For 7 crystals of three elements, the density and mean nearest-neighbour distance were calculated with PET-MAD-S 1.6+D3(BJ), using UPET, and are listed below. Unlike the other columns, the mean atomic mass comes directly from the formula.

\begin{tabular}{lrrr}
\hline
crystal & mean atomic mass (u) & density (g/cm³) & mean nearest-neighbour distance (Å) \\
\hline
Li4AsH (I4\_1/a) & 17.3 & 1.959 & 1.96 \\
Al5BN6 (R3) & 19.1 & 3.355 & 1.76 \\
ZrTiO4 (Pmma) & 33.8 & 4.404 & 1.98 \\
Pt2SnS6 (P-31m) & 77.9 & 6.351 & 2.41 \\
WMo3Se8 (Imm2) & 92.0 & 7.349 & 2.52 \\
Bi3SbS6 (R3m) & 94.1 & 6.142 & 2.75 \\
BiTeF (P6\_3mc) & 118.5 & 7.272 & 2.69 \\
\hline
\end{tabular}

Crystals with a higher mean atomic mass tend to have a higher density. The tendency does not hold for Bi3SbS6 compared with Pt2SnS6. Although the mean atomic mass of Bi3SbS6 is higher, at 94.1 u against 77.9 u, its density of 6.142 g/cm³ is lower than the 6.351 g/cm³ of Pt2SnS6. Density equals mean atomic mass over volume per atom. For Bi3SbS6 the volume per atom is 25.4 Å³, for Pt2SnS6 it is 20.4 Å³. The extra room taken by the atoms of Bi3SbS6 makes it less dense than Pt2SnS6 despite their greater mass. WMo3Se8 shows the highest density in the table, 7.349 g/cm³. The lowest density, 1.959 g/cm³, belongs to Li4AsH.